Calculated volume per atom and density for crystals that contain tungsten

I calculated the volume per atom and density of 15 crystals that contain tungsten with PBE. The program used was SIESTA. The results are collected in the table. The mean atomic mass follows from the formula alone. No calculation was needed for it.

| crystal | structure | volume per atom (Å³) | mean atomic mass (u) | density (g/cm³) |
|---|---|---|---|---|
| AuW | CsCl type | 16.85 | 190.4 | 18.8 |
| ZrW2 | cubic Laves | 18.71 | 153.0 | 13.6 |
| VW3 | Fm-3m | 15.55 | 150.6 | 16.1 |
| Nb3W5 | Im-3m | 16.83 | 149.7 | 14.8 |
| RuW | P4/mmm | 15.03 | 142.5 | 15.7 |
| NbW | Cmm2 | 17.03 | 138.4 | 13.5 |
| Ru3W2 | I4/mmm | 14.89 | 134.2 | 15.0 |
| TaWC | P3m1 | 13.30 | 125.6 | 15.7 |
| VW | CsCl type | 14.75 | 117.4 | 13.2 |
| Nb3W | Fm-3m | 17.55 | 115.6 | 10.9 |
| TaW2N3 | R32 | 10.58 | 98.4 | 15.4 |
| HfWN2 | P-6m2 | 11.05 | 97.6 | 14.7 |
| Ni4W | I4/m | 11.74 | 83.7 | 11.8 |
| WMo3N2 | Imm2 | 12.29 | 83.3 | 11.3 |
| TaWSi4 | Pmma | 14.51 | 79.5 | 9.1 |

The largest volume per atom in the table belongs to ZrW2 (18.71 Å³). The smallest volume per atom belongs to TaW2N3 (10.58 Å³). The columns for mean atomic mass and volume per atom show a trend. The volume per atom mostly increases as the mean atomic mass increases. One exception can be seen when RuW is compared with Nb3W. RuW has the higher mean atomic mass, 142.5 u against 115.6 u. But its volume per atom is smaller, 15.03 Å³ against 17.55 Å³.